### Crystals of three elements: formation energy, maximum zone-centre phonon frequency without LO shift and minimum optical phonon frequency

The table lists the formation energy, maximum zone-centre phonon frequency without LO shift and minimum optical phonon frequency of 8 crystals of three elements. All values were calculated with PET-OMat-S in UPET.

| crystal | structure | formation energy (eV/atom) | max. phonon at Γ, no LO shift (cm⁻¹) | min. optical phonon at Γ (cm⁻¹) |
|---|---|---|---|---|
| Zr6ZnNi | Pm-3 | −0.090 | 223.7 | 75 |
| Mn2AlAs3 | P-6m2 | −0.142 | 275.7 | 77 |
| Fe2CoPd | P2/m | 0.061 | 283.4 | 88 |
| Mg5Co9As7 | P-6 | −0.305 | 314.8 | 73 |
| Nb3V2N5 | C2/m | −0.952 | 576.9 | −97 |
| ScGaN2 | P3m1 | −1.048 | 610.4 | 141 |
| Zr3Si3N8 | R3 | −1.158 | 889.1 | 106 |
| ZrGeH3 | Cmcm | −0.255 | 1388.1 | −194 |

The formation energy of Fe2CoPd is the highest in this set, at 0.061 eV/atom. At the other end, Zr3Si3N8 has a formation energy of −1.158 eV/atom. The maximum zone-centre phonon frequency without LO shift generally decreases with increasing formation energy. This holds for most, though not necessarily all, of the crystals.

Compare ZrGeH3 with Nb3V2N5. The formation energy is −0.255 eV/atom for ZrGeH3 and −0.952 eV/atom for Nb3V2N5. The maximum zone-centre phonon frequency without LO shift, however, is 1388.1 cm⁻¹ for ZrGeH3 and 576.9 cm⁻¹ for Nb3V2N5, so that of ZrGeH3 is higher. The 3 crystals that contain nitrogen have a mean formation energy of −1.053 eV/atom. For the others, the mean is −0.146 eV/atom. In the table of phonon frequencies, imaginary frequencies are listed as negative numbers. Where such a value appears, the structure is not stable as given.